Below are estimated Vickers hardness, longitudinal speed of sound and mean nearest-neighbour distance for 12 crystals that contain arsenic. Every value is a calculated result. The calculations used PET-OMat-S and were run in UPET 0.3.1.

```
crystal,estimated Vickers hardness (GPa),longitudinal speed of sound (km/s),mean nearest-neighbour distance (Å)
B3AsP2 (Pmm2),20.7,9.3,1.9868
Al3Ga3AsP5 (P1),7.1,6.4,2.3891
Ga5InAs2P4 (Cm),6.2,5.2,2.4212
Al3Ga2As4P (R3m),6.2,5.5,2.4530
Ga3InAs2N2 (Pm),6.1,4.9,2.1597
AlGa2As3 (R3),5.9,5.0,2.4843
Al4SbAsP2 (I-4),5.8,6.1,2.4392
Ga4In2As3P3 (P3m1),5.1,4.7,2.4792
GaInAsP (Pmm2),5.1,4.6,2.4868
AlGa10InSb8As4 (P1),4.4,4.1,2.5873
Al2In2Sb3As (Fmm2),3.7,4.0,2.6388
In4Sb2AsP (P-42m),3.3,3.7,2.6982
```

The data show an inverse tendency. A larger mean nearest-neighbour distance generally comes with a lower estimated Vickers hardness. The tendency does not hold for every pair. For Ga5InAs2P4, the mean nearest-neighbour distance is larger than for Ga3InAs2N2 (2.4212 Å and 2.1597 Å), but the estimated Vickers hardness is higher (6.2 GPa and 6.1 GPa). The largest mean nearest-neighbour distance in the table is that of In4Sb2AsP, 2.6982 Å. The smallest is that of B3AsP2, 1.9868 Å.